The table lists the electron affinity, band gap and ionisation energy of 11 films with (11-20) faces that contain germanium, calculated with HSE06@PBE in GPAW. All calculations start from structures relaxed with PBE.

| crystal | crystal structure | film | electron affinity (eV) | band gap (eV) | ionisation energy (eV) |
|---|---|---|---|---|---|
| SiGe(11-20) | wurtzite | 3.9 Å, H-capped | 2.262 | 3.68 | 5.9 |
| GeSnTeSe(11-20) | R3m | 8.5 Å | 3.850 | 1.16 | 5.0 |
| Ge2SnTe2Se(11-20) | P3m1 | 8.5 Å | 3.929 | 1.08 | 5.0 |
| Ge2SnTeSe2(11-20) | P3m1 | 8.3 Å | 3.925 | 1.17 | 5.1 |
| CaGaGeH(11-20) | P3m1 | 10.4 Å | 3.396 | 0.89 | 4.3 |
| ZnGeO3(11-20) | R3c | 10.2 Å | 5.731 | 2.66 | 8.4 |
| SiGe3(11-20) | R3m | 12.0 Å, H-capped | 3.340 | 1.38 | 4.7 |
| Li2WGeO6(11-20) | R-3 | 10.1 Å | 3.970 | 3.94 | 7.9 |
| SiGe5(11-20) | P3m1 | 4.0 Å, H-capped | 2.835 | 2.53 | 5.4 |
| MgGeN2(11-20) | P3m1 | 6.5 Å | 3.845 | 2.15 | 6.0 |
| GeSnSe2(11-20) | R3m | 8.2 Å | 3.778 | 1.35 | 5.1 |

Crystals with a higher ionisation energy mostly have a larger band gap as well. The tendency fails for Ge2SnTeSe2(11-20) and SiGe3(11-20). Although Ge2SnTeSe2(11-20) has the higher ionisation energy, 5.1 eV against 4.7 eV, its band gap of 1.17 eV is smaller than the 1.38 eV of SiGe3(11-20). A mean band gap of 1.19 eV is found for the 4 crystals that contain selenium, against 2.46 eV for the remaining ones.